This section reports maximum atomic spin moment and maximum gap near the Fermi level of 11 point defects in crystals that contain gallium, computed with PBEsol in SIESTA. Structures were taken from a prior relaxation with r2SCAN.

```
crystal       crystal structure                               defect  max. spin moment of an atom (μB)  max. gap near the Fermi level (eV)
GaP                 zinc blende            V-doped, cell of 54 atoms                              1.79                               0.515
YGa2N3                     P3m1          Y vacancy, cell of 23 atoms                              0.43                               0.585
GaN                 zinc blende           Au-doped, cell of 32 atoms                              0.54                               0.866
Ga2TeS2                  I4_1md                               25% As                              0.79                               1.322
Al2GaInN4                    Cm            C-doped, cell of 32 atoms                              0.43                               1.381
GaSe                          –    As-doped, sheet, cell of 36 atoms                              0.42                               1.400
LaGaO3                     R-3c                              4.17% P                              0.50                               1.650
GaAl3N4                      Pm            O-doped, cell of 32 atoms                              0.18                               2.584
Sc2AlGaO6                    R3           Sn-doped, cell of 40 atoms                              0.33                               3.136
AlGaO3                      R32         Al vacancy, cell of 39 atoms                              0.51                               3.662
MgZnAl2Ga2O8               Imm2  Mg-on-Ga antisite, cell of 28 atoms                              0.15                               3.727
```

Crystals with a larger maximum gap near the Fermi level tend to have a smaller maximum atomic spin moment, though not in every case. A counterexample is the Al vacancy in AlGaO3 against As-doped GaSe: its maximum gap near the Fermi level is larger (3.662 eV against 1.400 eV), but its maximum atomic spin moment of 0.51 μB is larger than the 0.42 μB of As-doped GaSe.